Survey of bulk modulus, volume per atom and Poisson's ratio across crystals that contain sulfur

We consider 8 crystals that contain sulfur. Their bulk modulus, volume per atom and Poisson's ratio were computed in UPET at the PET-OMat-S+D3(BJ) level and are listed below.

| crystal | bulk modulus (GPa) | volume per atom (Å³) | Poisson's ratio |
|---|---|---|---|
| Sb6Te8S (C2/m) | 25.59 | 30.8 | 0.253 |
| CdZnS2 (P3m1) | 64.96 | 22.2 | 0.351 |
| Sn3Se5S (P3m1) | 31.69 | 25.1 | 0.274 |
| W2TeS3 (Pmc2_1) | 57.18 | 19.5 | 0.224 |
| Bi2Se2S (R-3m) | 36.14 | 27.3 | 0.281 |
| GaInS2 (P6_3mc) | 31.90 | 23.8 | 0.282 |
| In6Te3Se2S (Cm) | 26.47 | 31.8 | 0.300 |
| BiSbTe2S (R3m) | 38.55 | 29.9 | 0.312 |

An inverse trend is visible. Crystals with a larger volume per atom mostly show a lower bulk modulus. Not every pair follows this. BiSbTe2S has a volume per atom of 29.9 Å³, and Sn3Se5S one of 25.1 Å³. The bulk modulus of BiSbTe2S is higher, however, at 38.55 GPa compared with 31.69 GPa. Of all entries, In6Te3Se2S has the largest volume per atom (31.8 Å³). At the other end stands W2TeS3, with 19.5 Å³.